Maximum gap near the Fermi level and change in volume per atom of point defects in crystals that contain phosphorus

The table below lists the maximum gap near the Fermi level and change in volume per atom of 8 point defects in crystals that contain phosphorus, calculated with HISS in the unnamed code.

| crystal | crystal structure | defect | max. gap near the Fermi level (eV) | change in volume (%) |
|---|---|---|---|---|
| Na3InP2O8 | C2/m | Se-doped, cell of 42 atoms | 5.5 | 4.8 |
| GaP | zinc blende | 25% Na | 1.7 | 4.3 |
| Ga3B4P7 | I-4m2 | 12.5% Al | 1.4 | 4.3 |
| CdSiP2 | I-42d | Pb-doped, cell of 40 atoms | 1.0 | 1.5 |
| Cu3PSe4 | I-42m | As-doped, cell of 32 atoms | 1.4 | 1.0 |
| In7As4P3 | R3 | Si-doped, cell of 28 atoms | 1.0 | 0.6 |
| AlP | zinc blende | 3.7% Br | 2.6 | 0.6 |
| In4CdP4S | R3m | Al-doped, cell of 40 atoms | 1.9 | −1.1 |

In this table, the maximum gap near the Fermi level and the change in volume per atom show no clear relation to each other.